## Calculated density of states near the Fermi level, maximum atomic spin moment, degree of spin polarisation near the Fermi level and bulk modulus of crystals of two elements

The density of states near the Fermi level, maximum atomic spin moment, degree of spin polarisation near the Fermi level and bulk modulus of 6 crystals of two elements are collected here. Each value is the result of a calculation with PBE in GPAW 26.7.0.

| crystal | structure | DOS within 0.2 eV of the Fermi level (states/eV per atom) | max. spin moment of an atom (μB) | degree of spin polarisation (%) | bulk modulus (GPa) |
|---|---|---|---|---|---|
| Co3Ru | Cu3Au type | 1.6 | 1.1 | 6 | 217.00 |
| TaFe3 | Fm-3m | 0.5 | 2.6 | 11 | 210.89 |
| VPd3 | Cu3Au type | 1.2 | 1.4 | 88 | 181.53 |
| MnPd3 | Cu3Au type | 1.0 | 3.8 | 13 | 153.86 |
| MnCu3 | Cu3Au type | 0.7 | 3.6 | 59 | 122.92 |
| MnTe | rock salt | 0.7 | 4.0 | 23 | 46.81 |

- At one end of the bulk modulus column stands Co3Ru with 217.00 GPa. At the other end stands MnTe with 46.81 GPa.
- In most pairs of crystals, the one with the higher bulk modulus has the smaller maximum atomic spin moment.
- Compare TaFe3 with VPd3. With 210.89 GPa against 181.53 GPa, TaFe3 has the higher bulk modulus. Its maximum atomic spin moment, however, is larger, at 2.6 μB against 1.4 μB.
- The 3 crystals that contain manganese have a mean bulk modulus of 107.86 GPa. For the others, the mean is 203.14 GPa.